This entry gives the calculated Fermi velocity, elastic constant C44, elastic constant C12 and lattice parameter a for 8 crystals with the Heusler structure, obtained with LDA in VASP.

```
crystal	mean Fermi velocity (×10⁵ m/s)	C44 (GPa)	C12 (GPa)	a (Å)
LiIn2Ir	9.126	79.0	116	6.397
Al2AuPd	12.487	69.2	158	6.160
TiInCu2	4.468	96.4	134	6.100
Ni2PdSn	6.023	103.9	204	5.958
Li2AuPd	10.951	58.6	88	5.881
Ti2MnCr	3.398	21.8	148	5.864
AlNi2W	4.116	117.3	236	5.802
TiZnNi2	3.486	106.3	182	5.730
```

Of all entries, Al2AuPd has the highest Fermi velocity (12.487 ×10⁵ m/s) and Ti2MnCr the lowest Fermi velocity (3.398 ×10⁵ m/s). In most pairs of crystals, the one with the higher Fermi velocity also has the larger lattice parameter a. Li2AuPd runs against this trend. Its Fermi velocity is higher than that of TiInCu2 (10.951 ×10⁵ m/s against 4.468 ×10⁵ m/s), yet its lattice parameter a is smaller (5.881 Å against 6.100 Å). A mean Fermi velocity of 9.820 ×10⁵ m/s holds for the 3 crystals that contain palladium, against 4.919 ×10⁵ m/s for the rest.